Calculated distance to the site's neighbours and substitution energy for point defects in crystals that contain selenium

We start from 14 point defects in crystals that contain selenium. For each of them the table gives the distance to the site's neighbours and substitution energy, calculated at the PBE level with VASP.

| crystal | crystal structure | defect | mean distance to neighbours (Å) | substitution energy (eV) |
|---|---|---|---|---|
| NaMo3Se3 | P6_3/m | Sr-doped, cell of 28 atoms | 3.423 | -1.01 |
| GaInSeS | – | Mg-doped, sheet, cell of 36 atoms | 2.571 | -0.21 |
| Cd3TeSeS | P3m1 | Cl-doped, cell of 36 atoms | 2.918 | 0.21 |
| ZnGeSeC | R3m | Br-doped, cell of 28 atoms | 2.602 | 0.35 |
| NbCu3Se4 | P-43m | Te-doped, cell of 32 atoms | 2.623 | 0.49 |
| Cd3Hg2Se2S3 | R3m | I-doped, cell of 40 atoms | 3.015 | 0.54 |
| Zn5SeS4 | I-4 | Al-doped, cell of 30 atoms | 2.311 | 0.97 |
| Sb2TeSe2 | – | As-doped, sheet, cell of 35 atoms | 2.979 | 0.98 |
| GaInCu2Se4 | I-4 | Sn-doped, cell of 32 atoms | 2.735 | 1.11 |
| TaSe2 | – | As-doped, sheet, cell of 36 atoms | 2.592 | 1.64 |
| ZnCdSeS | Pmm2 | Ag-doped, cell of 32 atoms | 2.576 | 1.69 |
| Cd4Hg2Se5S | P3m1 | As-doped, cell of 36 atoms | 2.617 | 1.96 |
| ZnSe | zinc blende | Au-doped, cell of 32 atoms | 2.583 | 2.19 |
| Sc4Se3S3 | – | Pb-doped, sheet, cell of 20 atoms | 2.943 | 4.16 |

No crystal in the table exceeds Sr-doped NaMo3Se3 in distance to the site's neighbours (3.423 Å), and none falls below Al-doped Zn5SeS4 (2.311 Å). In this table the substitution energy and the distance to the site's neighbours show no clear relation to each other. Averaged over the 4 crystals that contain zinc, the distance to the site's neighbours is 2.518 Å. For the remaining crystals the average is 2.842 Å. The defect energies are for neutral defects, with atoms exchanged with the pure elements.